**Gap between filled and empty levels and maximum atomic spin moment for a set of point defects in crystals that contain oxygen**

For 9 point defects in crystals that contain oxygen, the table shows the gap between filled and empty levels and maximum atomic spin moment. These were obtained from PBE calculations in VASP 6.6.1. All structures had first been relaxed with r2SCAN.

\begin{tabular}{lrrrr}
\hline
crystal & crystal structure & defect & gap between filled and empty levels (eV) & max. spin moment of an atom (μB) \\
\hline
ZnCdSiGeO6 & R3 & Ga-doped, cell of 40 atoms & 0.000 & 0.08 \\
BaZr2PbO6 & I4mm & Zr vacancy, cell of 29 atoms & 0.000 & 0.67 \\
CsPH2O4 & P2\_1 & 25\% Sn & 0.000 & 0.17 \\
LaY3O6 & P3m1 & Ca-doped, cell of 40 atoms & 0.000 & 0.17 \\
BaCaW2O8 & I-4 & In-doped, cell of 48 atoms & 0.124 & 0.43 \\
TiO2 & Pbcn & 25\% Ga & 0.135 & 0.35 \\
Ba2LaTaO6 & Pmm2 & Ta interstitial, cell of 31 atoms & 0.311 & 0.40 \\
Li3AsO4 & Pmn2\_1 & Cl-doped, cell of 32 atoms & 0.469 & 0.24 \\
BiAsO4 & P2\_1/c & H interstitial, cell of 25 atoms & 0.664 & 0.22 \\
\hline
\end{tabular}

The maximum atomic spin moment ranges from 0.08 μB for Ga-doped ZnCdSiGeO6 to 0.67 μB for the Zr vacancy in BaZr2PbO6. The data give no clear trend between the gap between filled and empty levels and the maximum atomic spin moment. The maximum atomic spin moment averages 0.50 μB over the 3 crystals that contain barium. Over the rest it averages 0.20 μB.